**Table of Young's modulus, elastic constant C33, elastic constant C11 and minimum optical phonon frequency for crystals of space group I4/m**

For 11 crystals of space group I4/m, the table gives Young's modulus, elastic constant C33, elastic constant C11 and minimum optical phonon frequency as calculated with PBEsol in the unnamed code.

```
crystal    Young's modulus (GPa)  C33 (GPa)  C11 (GPa)  min. optical phonon at Γ (cm⁻¹)
Sn4S5                       56.8      116.5         94                               68
Ba4SrO5                    102.3      139.0        136                               53
Sc5GeTe4                    95.5      178.6        138                               57
Sc5As4Se                   149.3      217.7        199                              107
Ba2AgSbO6                  103.7      120.8        207                               95
Au4W                       109.0      236.3        249                               78
Pd4W                       253.7      333.9        346                              129
Sc4InN5                    346.3      377.0        380                              166
Pt4Mo                      335.2      433.3        448                              119
Ru4W                       441.4      487.2        530                              134
Nb5CN4                     393.4      725.6        592                               89
```

Crystals with a higher minimum optical phonon frequency mostly have a higher Young's modulus as well. Against this tendency, Pd4W has a higher minimum optical phonon frequency than Nb5CN4 (129 cm⁻¹ against 89 cm⁻¹) and yet a lower Young's modulus (253.7 GPa against 393.4 GPa). The minimum optical phonon frequency is highest for Sc4InN5 and lowest for Ba4SrO5, at 166 cm⁻¹ and 53 cm⁻¹.